The table contains 13 point defects in crystals that contain selenium together with their maximum shift of a host atom, outward shift of the neighbours and gap between filled and empty levels, which were calculated with GFN1-xTB in tblite.

```
crystal,crystal structure,defect,max. shift of a host atom (Å),mean outward shift of neighbours (Å),gap between filled and empty levels (eV)
ZrSe2,CdI2 type,"Zr vacancy, +0.75% biaxial strain in the (0001) plane, cell of 26 atoms",0.942,0.05,0.399
W4SeS7,Cm,"W vacancy (site 4 of 4), cell of 23 atoms",0.356,-0.01,0.190
Mo2Se3S,P3m1,"Mo vacancy (next to 6 Se), −1% biaxial strain in the (0001) plane, cell of 23 atoms",0.303,-0.16,0.000
WMo3Se6S2,P3m1,"Se vacancy (site 4 of 6), cell of 35 atoms",0.235,-0.19,0.548
WMoSe4,P-6m2,"Se vacancy (next to 3 Mo), −1.2% biaxial strain in the (0001) plane, cell of 23 atoms",0.217,-0.13,0.432
W3MoSe7S,P3m1,"Se vacancy (site 5 of 7), cell of 35 atoms",0.213,-0.17,0.311
WMoSeS3,P3m1,"Se vacancy, cell of 23 atoms",0.178,-0.11,0.449
W2MoSe2S4,–,"S vacancy (site 2 of 4), sheet, cell of 26 atoms",0.143,-0.07,1.122
WSeS,P-6m2,"S vacancy (site 2 of 2), cell of 35 atoms",0.127,-0.11,0.503
W3MoSe4S4,Cm,"Se vacancy (site 4 of 4), cell of 23 atoms",0.127,-0.07,0.234
WMoSe3S,Cm,"W-on-Mo antisite (next to 3 S and 3 Se), cell of 24 atoms",0.036,-0.03,1.369
WMoSe2S2,P3m1,"Mo-on-W antisite, cell of 24 atoms",0.034,0.03,1.163
MoSeS,P-6m2,"Se-on-S antisite, +2% biaxial strain in the (0001) plane, cell of 24 atoms",0.024,0.02,0.945
```

The largest gap between filled and empty levels in the table was found for the W-on-Mo antisite in WMoSe3S, at 1.369 eV, while the smallest gap between filled and empty levels was that of the Mo vacancy in Mo2Se3S, at 0.000 eV. Crystals with a larger maximum shift of a host atom tended to have a smaller gap between filled and empty levels. An exception to this was the Se vacancy in WMo3Se6S2: its maximum shift of a host atom (0.235 Å) was larger than that of the Se vacancy in W3MoSe4S4 (0.127 Å), but its gap between filled and empty levels (0.548 eV) was larger than that of the Se vacancy in W3MoSe4S4 (0.234 eV).